Listed are 7 point defects in crystals that contain cobalt with their maximum atomic spin moment and density of states near the Fermi level, as calculated in SIESTA with PBE.

\begin{tabular}{lrrrr}
\hline
crystal & crystal structure & defect & max. spin moment of an atom (μB) & DOS within 0.4 eV of the Fermi level (states/eV per atom) \\
\hline
CoSe2 & Pa-3 & 6.25\% Te & 0.905 & 0.54 \\
CaCoAgAs2 & I-4m2 & Pd-doped, cell of 30 atoms & 1.347 & 0.63 \\
TaCo6W & P-6m2 & 16.7\% Ni & 0.432 & 0.84 \\
Fe3Co5Pt2 & P4/mmm & 16.7\% Ga & 2.767 & 0.85 \\
Fe2Co3Ni3 & Pmmm & 16.7\% Mn & 3.119 & 0.93 \\
FeCo3Ni3Pt & P4mm & 8.33\% Cu, −1.5\% biaxial strain in the (001) plane & 2.748 & 1.07 \\
CoIr & P4/nmm & 12.5\% Mn & 2.944 & 1.17 \\
\hline
\end{tabular}

Of the crystals listed, CoIr with 12.5% Mn had the highest density of states near the Fermi level, 1.17 states/eV per atom, and CoSe2 with 6.25% Te the lowest density of states near the Fermi level, 0.54 states/eV per atom. Where the maximum atomic spin moment was larger, the density of states near the Fermi level was mostly higher too. Against this tendency, CoSe2 with 6.25% Te had a larger maximum atomic spin moment than TaCo6W with 16.7% Ni (0.905 μB and 0.432 μB) but a lower density of states near the Fermi level (0.54 states/eV per atom and 0.84 states/eV per atom).